# Notes on crystals that contain gallium: formation energies

We look at 12 crystals that contain gallium in this table. The formation energies were calculated with PBEsol, using VASP 6.6.1. The mean atomic mass is not a calculated result. It follows from the formula.

| crystal | structure | formation energy (eV/atom) | mean atomic mass (u) |
|---|---|---|---|
| Sc7Ga5Ge6O30 | P1 | -2.4848 | 32.90 |
| YGa3O6 | R3 | -2.3373 | 39.41 |
| AlGaAg2O4 | C2/m | -1.5647 | 47.06 |
| ScAl6GaN8 | P1 | -1.3943 | 24.29 |
| ScGa5N6 | Cm | -0.7780 | 39.80 |
| Al3Ga2InAs2P4 | P1 | -0.4105 | 50.75 |
| GaCdSbS4 | I-4 | -0.3794 | 61.73 |
| Ga2TeS | P4/mmm | -0.2562 | 74.78 |
| Al3Ga4InSb8 | Pm | -0.1022 | 90.55 |
| AlGa2InSb4 | Pc | -0.0852 | 96.04 |
| AlGaBi2 | P4/mmm | 0.1681 | 128.67 |
| GaGe | wurtzite | 0.1802 | 71.18 |

In most cases a higher mean atomic mass goes with a higher formation energy. YGa3O6 and ScAl6GaN8 break the pattern. YGa3O6 has the higher mean atomic mass, at 39.41 u against 24.29 u. Its formation energy, -2.3373 eV/atom, is lower than the -1.3943 eV/atom of ScAl6GaN8. Of all crystals here, GaGe has the highest formation energy: 0.1802 eV/atom. Sc7Ga5Ge6O30 has the lowest formation energy: -2.4848 eV/atom. These results say nothing about whether each crystal can be made. Some of them exist only on paper.